### Table of outward shift of the neighbours, maximum shift of a host atom and maximum gap near the Fermi level for potassium vacancies

The table below lists the outward shift of the neighbours, maximum shift of a host atom and maximum gap near the Fermi level of 18 potassium vacancies, all calculated with PBE in VASP.

| crystal | crystal structure | defect | mean outward shift of neighbours (Å) | max. shift of a host atom (Å) | max. gap near the Fermi level (eV) |
|---|---|---|---|---|---|
| KH3F4 | R-3c | K vacancy, cell of 31 atoms | 0.156 | 0.44 | 7.5 |
| KBe2BO3F2 | R32 | K vacancy, cell of 35 atoms | 0.177 | 0.19 | 6.4 |
| KCl | rock salt | K vacancy, cell of 31 atoms | 0.127 | 0.13 | 5.1 |
| CsKBr2 | R-3m | K vacancy, cell of 27 atoms | 0.291 | 0.32 | 4.3 |
| CsRbK2I2Br2 | I-4m2 | K vacancy (next to 4 Br and 2 I), cell of 31 atoms | 0.230 | 0.36 | 4.0 |
| K2HCl | R-3m | K vacancy, cell of 27 atoms | 0.256 | 0.37 | 3.9 |
| K6Si2O7 | P2_1/c | K vacancy (site 1 of 3), cell of 29 atoms | 0.165 | 0.51 | 3.6 |
| KLuS2 | R-3m | K vacancy, cell of 27 atoms | 0.026 | 0.11 | 2.5 |
| KNbO3 | Amm2 | K vacancy, cell of 29 atoms | 0.023 | 0.05 | 2.3 |
| K2Te | antifluorite | K vacancy, cell of 23 atoms | 0.111 | 0.14 | 2.1 |
| KNa2AuO2 | Pnnm | K vacancy, cell of 23 atoms | 0.141 | 0.16 | 2.0 |
| K2TaNbO6 | Fm-3m | K vacancy, cell of 29 atoms | 0.016 | 0.05 | 1.8 |
| RbKSn2O3 | R-3m | K vacancy, cell of 27 atoms | 0.180 | 0.18 | 1.5 |
| KNiF3 | cubic perovskite | K vacancy, cell of 39 atoms | 0.065 | 0.06 | 1.4 |
| KMgAs | P4/nmm | K vacancy, cell of 23 atoms | -0.013 | 0.17 | 1.2 |
| K2SnAs2S6 | P-3 | K vacancy, cell of 32 atoms | -0.071 | 0.39 | 1.1 |
| KZnP | P6_3/mmc | K vacancy, −1% biaxial strain in the (0001) plane, cell of 23 atoms | 0.002 | 0.07 | 1.1 |
| KScTeS | R3m | K vacancy, cell of 27 atoms | 0.006 | 0.12 | 0.8 |

Most crystals with a larger outward shift of the neighbours also show a larger maximum gap near the Fermi level, but this holds as a tendency rather than a rule. The tendency does not hold for the K vacancy in K2HCl and the K vacancy in KH3F4. The outward shift of the neighbours of the K vacancy in K2HCl is larger, 0.256 Å compared with 0.156 Å, but its maximum gap near the Fermi level, 3.9 eV, is smaller than that of the K vacancy in KH3F4, 7.5 eV.

Of the crystals in the table, 3 contain fluorine. Their mean maximum gap near the Fermi level is 5.1 eV, while the others have a mean of 2.5 eV. The K vacancy in KH3F4 has the largest maximum gap near the Fermi level in the table, at 7.5 eV, and the K vacancy in KScTeS has the smallest maximum gap near the Fermi level, at 0.8 eV. With nearly equal outward shift of the neighbours (0.177 Å and 0.180 Å), the K vacancy in KBe2BO3F2 and the K vacancy in RbKSn2O3 still end up with quite different values of the maximum gap near the Fermi level, 6.4 eV and 1.5 eV.